Calculated formation energy, net spin moment per atom and volume per atom, crystals that contain barium

Calculations with PBE in VASP gave the formation energy, net spin moment per atom and volume per atom of 12 crystals that contain barium, which are listed in the table. The mean atomic mass in the table was not a result of the calculations but followed from the formula.

| crystal | mean atomic mass (u) | formation energy (eV/atom) | net moment per atom (μB) | volume per atom (Å³) |
|---|---|---|---|---|
| Ba3In2Fe3 (P6_3/mmc) | 101 | 0.120 | 0.76 | 29.00 |
| Ba2MnCoO5 (P4/mmm) | 52 | −1.956 | 0.70 | 14.04 |
| BaIn4Ni (Pmma) | 109 | −0.299 | 0.00 | 26.05 |
| Ba2MgIrO6 (Fm-3m) | 59 | −2.046 | 0.27 | 13.66 |
| BaSrNi6 (P3m1) | 72 | 0.302 | 0.24 | 17.79 |
| Ba2NiWO6 (Fm-3m) | 61 | −2.317 | 0.20 | 13.45 |
| BaNiSn4 (Pnma) | 112 | −0.297 | 0.00 | 28.55 |
| BaV2C2 (P4mm) | 53 | −0.125 | 0.15 | 18.15 |
| Ba2Ca3Al8Fe (R3m) | 48 | −0.184 | 0.16 | 24.16 |
| BaNi5As3 (Cmcm) | 73 | −0.511 | 0.00 | 15.75 |
| Ba2NbRuO6 (Fm-3m) | 56 | −2.453 | 0.10 | 13.50 |
| Ba3Co4Ge16 (I4/mmm) | 79 | −0.266 | 0.00 | 20.07 |

The largest volume per atom in the table belonged to Ba3In2Fe3 (29.00 Å³), the smallest to Ba2NiWO6 (13.45 Å³). In most pairs of crystals, the one with the larger volume per atom also had the higher formation energy. An example that did not follow was BaNiSn4 against BaSrNi6. The volume per atom was 28.55 Å³ for BaNiSn4 and 17.79 Å³ for BaSrNi6, yet the formation energy of BaNiSn4 (−0.297 eV/atom) was lower than that of BaSrNi6 (0.302 eV/atom). Of the crystals in the table, 4 contain oxygen. Their mean volume per atom was 13.66 Å³, against 22.44 Å³ for the others. Measured volumes are usually slightly smaller than those from PBE, so the calculated densities tend to be slightly too low.